# Computed volume per atom and density for a set of crystals that contain arsenic

The table below lists the volume per atom and density of 10 crystals that contain arsenic, as calculated with PBEsol in CP2K 2026.2. Unlike the other columns, the mean atomic mass is obtained directly from the composition.

```
crystal                mean atomic mass (u)  volume per atom (Å³)  density (g/cm³)
AlGa2InAs4 (R3m)                         73                  24.6            4.895
Al2AsP (P-4m2)                           40                  22.1            3.008
GaIn3As4 (P-43m)                         89                  27.4            5.403
CaAgAs (P-62m)                           74                  21.0            5.865
Na6AsN (P-6m2)                           28                  20.9            2.248
AlGaAsN (Pm)                             46                  17.8            4.318
ZnSiSbAs (I2_12_12_1)                    73                  24.8            4.859
AlIn3As3P (R3m)                          78                  26.7            4.884
Ca3Ag3As2P (P-6)                         69                  20.5            5.628
LaAs (rock salt)                        107                  29.0            6.120
```

In general, the mean atomic mass is higher where the volume per atom is larger. A counterexample is Al2AsP, whose volume per atom (22.1 Å³) is larger than that of Ca3Ag3As2P (20.5 Å³) but whose mean atomic mass (40 u) is lower than the value for Ca3Ag3As2P (69 u).

Similarly, the results for Na6AsN and AlGaAsN do not fit the tendency. With 20.9 Å³ and 17.8 Å³, respectively, the volume per atom is larger for Na6AsN, but the mean atomic mass of Na6AsN, 28 u, is lower than that of AlGaAsN, 46 u. Separating the 3 crystals that contain indium from the others gives mean volumes per atom of 26.2 Å³ and 22.3 Å³, respectively.